The table below lists the band gaps of 8 crystals of space group Cmmm that contain germanium, as calculated with LDA in SIESTA 5.4.2. Structural relaxation was carried out beforehand, with PBEsol. The mean atomic mass follows from the formula and is therefore not a calculated result.

<table>
<tr><th>crystal</th><th>band gap (eV)</th><th>mean atomic mass (u)</th></tr>
<tr><td>W2Si3Ge</td><td>0.0</td><td>87</td></tr>
<tr><td>Mn3CoIr2Ge6</td><td>0.0</td><td>87</td></tr>
<tr><td>Mn3Co2IrGe6</td><td>0.0</td><td>76</td></tr>
<tr><td>TiNbGe2</td><td>0.0</td><td>72</td></tr>
<tr><td>Cs2Ge2BrCl5</td><td>0.5</td><td>67</td></tr>
<tr><td>HfGeO4</td><td>1.4</td><td>53</td></tr>
<tr><td>SiGeSn2O8</td><td>1.2</td><td>39</td></tr>
<tr><td>TiGeO4</td><td>1.1</td><td>31</td></tr>
</table>

The 3 crystals that contain oxygen have a mean band gap of 1.2 eV, while the others have one of 0.1 eV. On the whole, the crystals with the larger band gap are those with the lower mean atomic mass. Not every pair follows this pattern. For HfGeO4 the band gap is 1.4 eV and for TiGeO4 it is 1.1 eV, so HfGeO4 has the larger band gap, yet the mean atomic mass of HfGeO4, 53 u, is higher than the 31 u of TiGeO4.